Computed maximum zone-centre phonon frequency without LO shift and mean nearest-neighbour distance for a set of crystals of space group Immm

The table lists the maximum zone-centre phonon frequency without LO shift and mean nearest-neighbour distance of 12 crystals of space group Immm. We calculate all values with SevenNet-0 in SevenNet.

```
crystal    max. phonon at Γ, no LO shift (cm⁻¹)  mean nearest-neighbour distance (Å)
Mn5In6Co                                 234.33                               2.6922
Na3Ag2F5                                 266.33                               2.3701
MnFeNi5Pt                                267.65                               2.5390
Ca2ZnF6                                  387.81                               2.2598
Lu2YN3                                   480.79                               2.3779
YSc2N3                                   546.53                               2.2727
ZrHf2O6                                  633.50                               2.1985
Hf2TiO6                                  658.02                               2.1341
YSc2Ga2N5                                666.74                               2.1950
TiSi2SnO8                                853.99                               1.8409
ZrSi2SnO8                                856.89                               1.8543
HfSi2SnO8                                871.25                               1.8530
```

Of all entries, HfSi2SnO8 shows the highest maximum zone-centre phonon frequency without LO shift, at 871.25 cm⁻¹, while Mn5In6Co shows the lowest maximum zone-centre phonon frequency without LO shift, at 234.33 cm⁻¹. The maximum zone-centre phonon frequency without LO shift and the mean nearest-neighbour distance run in opposite directions: where the maximum zone-centre phonon frequency without LO shift is higher, the mean nearest-neighbour distance is usually smaller. MnFeNi5Pt and Na3Ag2F5 illustrate a departure: the maximum zone-centre phonon frequency without LO shift is 267.65 cm⁻¹ for MnFeNi5Pt and 266.33 cm⁻¹ for Na3Ag2F5, but the mean nearest-neighbour distance of MnFeNi5Pt (2.5390 Å) is larger than that of Na3Ag2F5 (2.3701 Å). For the 3 entries that contain silicon, the average maximum zone-centre phonon frequency without LO shift comes to 860.71 cm⁻¹, while the remaining entries average 460.19 cm⁻¹.

These results say nothing about whether all the crystals can be made, and several of them are so far only hypothetical.